## Density and lattice parameter a for crystals of space group I-42m that contain oxygen

The table below lists 15 crystals of space group I-42m that contain oxygen with their density and lattice parameter a. All values were calculated with PET-MAD-S 1.6 in UPET.

```
crystal    density (g/cm³)  a (Å)
ZrHf2SnO8            8.514  5.075
LaAl2BiO6            7.697  5.317
LuYGa2O6             7.683  5.333
GeSn3O8              7.094  4.947
Zr2HfTiO8            6.753  5.031
Zr3SnO8              6.314  5.095
HfTi3O8              6.097  4.842
VCu3O4               5.505  4.531
KLaZr2O6             5.476  5.736
NaLaTi2O6            5.115  5.420
ZrTi3O8              4.883  4.849
SrCaTi2O6            4.598  5.430
ZnBe3O4              4.098  4.024
CaLi2SiO4            2.975  5.023
Na3VO4               2.596  4.994
```

In this table there is no clear relation between lattice parameter a and density. Taking only the 3 crystals that contain lanthanum, the mean lattice parameter a comes to 5.491 Å. The rest of the table gives 4.931 Å. The lattice parameter a ranges from 4.024 Å for ZnBe3O4 up to 5.736 Å for KLaZr2O6.